For 19 crystals that contain nickel, the table reports the Poisson's ratio and Young's modulus. All entries come from PET-OMat-S calculations that we run in UPET.

```
crystal,structure,Poisson's ratio,Young's modulus (GPa)
NiAg,P-3m1,0.3665,99.90
Al3InCo2Ni2,I4mm,0.3245,160.30
Co2Ni3Si10,R-3m,0.3533,132.05
FeNiCu5Pt,Amm2,0.3433,149.90
Al4Ni3Ag,P4/mmm,0.3197,147.20
Ni2Bi3,P-3m1,0.4266,26.99
CoNiPtSi6,I4mm,0.3697,114.74
Ni2AgRh,P3m1,0.3399,157.18
LiNi2Sn,Heusler,0.4056,62.77
Co2Ni4P3,Amm2,0.3621,172.73
NaNiO2,C2/m,0.2163,167.24
NiPd5Te6,P-3m1,0.3910,58.94
NiIrSi,P-62m,0.3569,204.69
NiS,P4_2/mmc,0.4016,64.58
In4NiAg6Au,Cm,0.3936,49.90
Al2Ni3Pt3,Fmmm,0.3136,220.57
YbNiSb,half-Heusler,0.2347,151.05
MnFeNi2,Imm2,-0.0153,182.94
Fe2Ni2Pt5Si,P4/mmm,0.3660,156.29
```

The highest Young's modulus belongs to Al2Ni3Pt3 (220.57 GPa) and the lowest Young's modulus to Ni2Bi3 (26.99 GPa). A higher Poisson's ratio mostly goes with a lower Young's modulus in this set. One exception is NiIrSi: its Poisson's ratio is higher than that of YbNiSb (0.3569 against 0.2347), yet its Young's modulus is higher (204.69 GPa against 151.05 GPa).

These calculations do not show whether all of these crystals can be made, and some of them exist only on paper.